This table contains 8 films that contain molybdenum and their work function, mean nearest-neighbour distance and density of states near the Fermi level, each calculated with r2SCAN+SOC in the unnamed plane-wave code.

```json
[
  {"crystal": "TaMoN(110)", "crystal structure": "P4/nmm", "film": "6.5 Å", "work function (eV)": 3.787, "mean nearest-neighbour distance (Å)": 2.15, "DOS within 0.2 eV of the Fermi level (states/eV per atom)": 0.5},
  {"crystal": "MoP(11-20)", "crystal structure": "WC type", "film": "8.1 Å", "work function (eV)": 4.569, "mean nearest-neighbour distance (Å)": 2.41, "DOS within 0.2 eV of the Fermi level (states/eV per atom)": 0.8},
  {"crystal": "Ti2ReMoSi2(10-10)", "crystal structure": "–", "film": "8 Å, Mo at the surface", "work function (eV)": 4.460, "mean nearest-neighbour distance (Å)": 2.48, "DOS within 0.2 eV of the Fermi level (states/eV per atom)": 0.8},
  {"crystal": "V6Mo(11-20)", "crystal structure": "R-3", "film": "16.7 Å", "work function (eV)": 4.163, "mean nearest-neighbour distance (Å)": 2.50, "DOS within 0.2 eV of the Fermi level (states/eV per atom)": 1.4},
  {"crystal": "W3Mo(010)", "crystal structure": "Cmmm", "film": "4.5 Å", "work function (eV)": 4.611, "mean nearest-neighbour distance (Å)": 2.59, "DOS within 0.2 eV of the Fermi level (states/eV per atom)": 0.9},
  {"crystal": "TiMo8(100)", "crystal structure": "I4/mmm", "film": "9.4 Å", "work function (eV)": 4.101, "mean nearest-neighbour distance (Å)": 2.61, "DOS within 0.2 eV of the Fermi level (states/eV per atom)": 0.8},
  {"crystal": "TiMo(010)", "crystal structure": "Cmmm", "film": "9.3 Å", "work function (eV)": 4.708, "mean nearest-neighbour distance (Å)": 2.66, "DOS within 0.2 eV of the Fermi level (states/eV per atom)": 1.1},
  {"crystal": "Ta3WMo2(110)", "crystal structure": "P4/mmm", "film": "9.0 Å", "work function (eV)": 4.727, "mean nearest-neighbour distance (Å)": 2.73, "DOS within 0.2 eV of the Fermi level (states/eV per atom)": 0.8}
]
```

At 4.727 eV, the work function of Ta3WMo2(110) is the largest in the set. That of TaMoN(110), 3.787 eV, is the smallest. The mean nearest-neighbour distance is mostly larger where the work function is larger, though not in every case. The tendency does not hold for MoP(11-20) and TiMo8(100). Although MoP(11-20) has the larger work function, 4.569 eV compared with 4.101 eV, its mean nearest-neighbour distance of 2.41 Å is smaller than the 2.61 Å of TiMo8(100).